### Table of lattice parameter c, volume per atom and minimum optical phonon frequency: crystals of the NiAs type

This table holds calculated lattice parameter c, volume per atom and minimum optical phonon frequency for 10 crystals of the NiAs type. The method is PET-OMAD-S, and the program is UPET.

```
crystal  c (Å)  volume per atom (Å³)  min. optical phonon at Γ (cm⁻¹)
NbCu     4.798                16.070                            157.1
GeSn     6.964                23.583                             67.2
PtSb     5.474                20.586                             51.5
PtBi     5.494                22.585                             63.0
NiBi     5.167                18.866                             95.2
TiSn     6.736                21.383                            127.7
AlRu     7.827                13.761                             89.1
ZnPt     5.497                16.331                            111.9
TiGe     6.408                17.373                            161.9
PdSn     5.489                19.715                            112.5
```

Lattice parameter c ranges from 4.798 Å for NbCu to 7.827 Å for AlRu. Volume per atom and lattice parameter c are not clearly related in these data.